Calculated band gaps of crystals of space group P1

We calculated the band gaps for 8 crystals of space group P1 with PBEsol in Quantum ESPRESSO, and the results are listed below. Keep in mind that the structures were first relaxed with PBE, and only then were the values calculated with another method. The mean atomic mass is worked out from the formula, not from the calculations.

| crystal | band gap (eV) | mean atomic mass (u) |
|---|---|---|
| TiSi2GeN4O2 | 2.54 | 26.5 |
| ZrTiSi2O8 | 4.09 | 26.9 |
| ZrNbSi2O8 | 0.00 | 30.7 |
| ZrSi2SnO8 | 3.31 | 32.8 |
| Cs2NaLiSiO4 | 3.18 | 43.1 |
| Al5Ga7C3 | 0.00 | 43.9 |
| Zr3HfO8 | 3.63 | 48.3 |
| NiRuSiGe | 0.00 | 65.1 |

The band gap does not follow the mean atomic mass in any clear way for these crystals.